## Calculated density and volume per atom of crystals that contain silver

Calculations with PET-OMat-S+D3(BJ) in UPET 0.3.1 gave the density and volume per atom of 9 crystals that contain silver, which the table reports. The mean atomic mass follows from the chemical formula and is not a result of the calculations.

| crystal | density (g/cm³) | volume per atom (Å³) | mean atomic mass (u) |
|---|---|---|---|
| Ag2Te (P2_1/c) | 8.64 | 22.01 | 114.45 |
| Al2AgAuS4 (P222_1) | 4.89 | 20.67 | 60.88 |
| K2Ag4IBrCl4 (Pm) | 4.15 | 28.61 | 71.52 |
| Na4Ag4Te2SeS (I4mm) | 5.54 | 22.21 | 74.14 |
| ZrAg2WS4 (P3m1) | 6.95 | 18.49 | 77.38 |
| K2VAgSe4 (Fddd) | 4.18 | 27.43 | 69.11 |
| Cu7AgO4 (R-3m) | 6.42 | 13.28 | 51.39 |
| AgGaS2 (I-42d) | 4.73 | 21.23 | 60.43 |
| KAgBr2 (Pmmm) | 4.41 | 28.90 | 76.69 |

In the table, the volume per atom of KAgBr2 (28.90 Å³) is the largest, and that of Cu7AgO4 (13.28 Å³) the smallest. As a tendency, the crystals with the larger volumes per atom have the lower densities.

Compared with Al2AgAuS4, Ag2Te has a larger volume per atom (22.01 Å³ against 20.67 Å³) but a density that is higher (8.64 g/cm³ against 4.89 g/cm³). This pair runs against the tendency. The comparison of Ag2Te and Al2AgAuS4 is decided by atomic mass. The atoms of Ag2Te average 114.45 u, those of Al2AgAuS4 60.88 u. Divided by the volume per atom, this still gives Ag2Te the higher density, although its volume per atom is larger. For the 3 crystals that contain potassium, the mean volume per atom is 28.31 Å³. The remaining entries average 19.65 Å³.

Whether each of these crystals can be made is not settled by such calculations, and some of them exist only on paper.